PBE calculations performed in SIESTA provide the maximum atomic spin moment and maximum gap near the Fermi level of the 7 aluminium vacancies collected here. Prior to these calculations, all structures were relaxed with r2SCAN.

```
crystal    crystal structure                                      defect  max. spin moment of an atom (μB)  max. gap near the Fermi level (eV)
LuAl3O6                   R3  Al vacancy (site 2 of 3), cell of 39 atoms                             0.385                               4.807
Cs3AlF6                Fm-3m                Al vacancy, cell of 39 atoms                             0.395                               5.876
AlN                 wurtzite                Al vacancy, cell of 35 atoms                             0.629                               3.345
TaNbAl2O8               Pnc2  Al vacancy (site 2 of 2), cell of 47 atoms                             0.671                               2.686
Ga3AlN4                 P3m1                Al vacancy, cell of 31 atoms                             0.751                               1.091
Al3GaO6                   Cm  Al vacancy (site 2 of 3), cell of 29 atoms                             0.767                               3.332
MgAl2H8                    –         Al vacancy, sheet, cell of 43 atoms                             0.913                               1.622
```

Among these crystals, the Al vacancy in Cs3AlF6 has the largest maximum gap near the Fermi level (5.876 eV) and the Al vacancy in Ga3AlN4 the smallest maximum gap near the Fermi level (1.091 eV). Maximum atomic spin moment and maximum gap near the Fermi level are negatively correlated in this set: crystals whose maximum atomic spin moment is larger mostly have a smaller maximum gap near the Fermi level. Compared with the Al vacancy in LuAl3O6, the Al vacancy in Cs3AlF6 combines a larger maximum atomic spin moment (0.395 μB versus 0.385 μB) with a larger maximum gap near the Fermi level (5.876 eV versus 4.807 eV), contrary to the tendency stated above.